**Density and Fermi velocity for a set of crystals that contain strontium**

The table lists density and Fermi velocity for 7 crystals that contain strontium, calculated with r2SCAN+D3(BJ)-ATM in the unnamed code.

| crystal | structure | density (g/cm³) | mean Fermi velocity (×10⁵ m/s) |
|---|---|---|---|
| SrSi2 | P6/mmm | 3.6 | 6.629 |
| SrLiO2 | P4/mmm | 4.0 | 2.395 |
| SrB2 | P6/mmm | 4.4 | 4.250 |
| SrGa2 | P6/mmm | 5.0 | 5.746 |
| SrGe2 | P6/mmm | 5.1 | 7.302 |
| SrCuO2 | P4/mmm | 5.8 | 6.912 |
| SrAgO2 | P4/mmm | 6.4 | 8.442 |

Fermi velocity and density tend to move together here. Crystals with a higher Fermi velocity mostly show a higher density. Compared with SrB2, SrSi2 has a higher Fermi velocity (6.629 ×10⁵ m/s against 4.250 ×10⁵ m/s) but a lower density (3.6 g/cm³ against 4.4 g/cm³), contrary to the tendency. The highest Fermi velocity in the table belongs to SrAgO2 (8.442 ×10⁵ m/s), the lowest to SrLiO2 (2.395 ×10⁵ m/s).